This table collects outward shift of the neighbours and defect formation energy for 13 point defects in crystals that contain selenium, each calculated with rVV10 in the unnamed plane-wave code.

| crystal | crystal structure | defect | mean outward shift of neighbours (Å) | defect formation energy (eV) |
|---|---|---|---|---|
| Ta2Sn3Se10 | C2/m | Se vacancy (site 2 of 5), cell of 29 atoms | 0.323 | 1.83 |
| WMoSe2S2 | P3m1 | Se-on-Mo antisite, −1.5% biaxial strain in the (0001) plane, cell of 24 atoms | 0.167 | 5.92 |
| Ge4Te2SeS | Pm | Te-on-Se antisite, cell of 32 atoms | 0.147 | 0.35 |
| TaWSeS3 | P3m1 | S-on-Ta antisite (next to 6 S), cell of 36 atoms | 0.138 | 5.05 |
| SnPbTeSe2 | R3m | Pb-on-Sn antisite, cell of 35 atoms | 0.131 | 0.23 |
| HfSnSe2S2 | P3m1 | Hf-on-Se antisite (next to 3 Hf), cell of 24 atoms | 0.035 | 2.10 |
| W2Mo2Se3S5 | P3m1 | Mo vacancy (site 2 of 2), cell of 35 atoms | 0.020 | 5.04 |
| HfWSe2S2 | P3m1 | Se vacancy (next to 3 W), cell of 23 atoms | −0.037 | 3.47 |
| W2Mo2Te7Se | Pm | Te vacancy (site 5 of 7), cell of 23 atoms | −0.046 | 2.53 |
| Bi4Te3Se3 | R3m | Se-on-Bi antisite (site 1 of 4), cell of 30 atoms | −0.047 | 1.85 |
| W3MoSe8 | Imm2 | Se vacancy (site 4 of 4), cell of 23 atoms | −0.061 | 2.86 |
| Ge4SnTe4Se | R3m | Se-on-Te antisite (site 2 of 4), cell of 30 atoms | −0.138 | −0.22 |
| TaMoSe4 | Cm | Mo vacancy, cell of 35 atoms | −0.159 | 3.52 |

Outward shift of the neighbours ranges from −0.159 Å for the Mo vacancy in TaMoSe4 up to 0.323 Å for the Se vacancy in Ta2Sn3Se10. The outward shift of the neighbours and the defect formation energy of these crystals vary independently, as far as the table shows.

All defects are neutral. Their energies refer to atoms exchanged with the pure elements.